### Sheets that contain sulfur: calculated band gap and ionisation energy

The table gives the band gap and ionisation energy of 16 sheets that contain sulfur, all of which I computed at the rev-vdW-DF2 level using VASP. Before these calculations, I relaxed the crystal structures with a different method, PBE+D3(BJ).

```
crystal,form,band gap (eV),ionisation energy (eV)
SnS2,5 layers,1.30,6.8
ZrSnS4,2 layers,0.16,6.7
ZrS2,"parallel, S over a deeper S",0.98,6.5
Hf3TiS8,2 layers,0.53,6.3
Bi2S3,2 layers,0.70,6.2
GaS,2 layers,2.06,6.2
Sb2S3,single layer,0.75,6.0
Mo2SeS3,single layer,1.70,5.9
WS2,single layer,1.93,5.9
MoS2,"parallel, S over S",1.52,5.9
W2SeS3,single layer,1.82,5.7
ZrHf3Se7S,2 layers,0.38,5.7
WMoSe2S2,single layer,1.73,5.7
MoSeS,4 layers,0.66,5.5
ReSeS,2 layers,1.26,5.4
WTeS,2 layers,0.94,4.9
```

The ionisation energy ranges from 4.9 eV for WTeS to 6.8 eV for SnS2. I find no clear relation between the band gap and the ionisation energy in this set.